The table lists the band gaps of 12 crystals of three elements, calculated with SCAN0 in VASP. The geometries used here had been relaxed with HSE06. The mean atomic mass is derived from the formula of each crystal and is not a calculated quantity.

```json
[
  {"crystal": "KGaS2 (I-42d)", "mean atomic mass (u)": 43.2, "band gap (eV)": 4.708},
  {"crystal": "AlAgS2 (I-42d)", "mean atomic mass (u)": 49.7, "band gap (eV)": 4.125},
  {"crystal": "ZrSnS4 (P-4m2)", "mean atomic mass (u)": 56.4, "band gap (eV)": 2.653},
  {"crystal": "BaNiO2 (Cmcm)", "mean atomic mass (u)": 57.0, "band gap (eV)": 3.947},
  {"crystal": "AgGaS2 (I-42d)", "mean atomic mass (u)": 60.4, "band gap (eV)": 3.151},
  {"crystal": "Ag2GeS3 (Cmc2_1)", "mean atomic mass (u)": 64.1, "band gap (eV)": 2.549},
  {"crystal": "MgZn3Se4 (Cm)", "mean atomic mass (u)": 67.0, "band gap (eV)": 3.488},
  {"crystal": "LuYN2 (P-3m1)", "mean atomic mass (u)": 73.0, "band gap (eV)": 1.914},
  {"crystal": "NiPbO2 (Cmcm)", "mean atomic mass (u)": 74.5, "band gap (eV)": 3.334},
  {"crystal": "Zn3CdSe4 (Cm)", "mean atomic mass (u)": 78.1, "band gap (eV)": 2.946},
  {"crystal": "GaAuS2 (I-42d)", "mean atomic mass (u)": 82.7, "band gap (eV)": 1.804},
  {"crystal": "Zn3HgSe4 (Cm)", "mean atomic mass (u)": 89.1, "band gap (eV)": 2.334}
]
```

Crystals with a higher mean atomic mass tend to have a smaller band gap. The tendency does not hold for MgZn3Se4 and ZrSnS4. Although MgZn3Se4 has the higher mean atomic mass, 67.0 u compared with 56.4 u, its band gap of 3.488 eV is larger than the 2.653 eV of ZrSnS4. At 4.708 eV, the band gap of KGaS2 is the largest in the set. That of GaAuS2, 1.804 eV, is the smallest.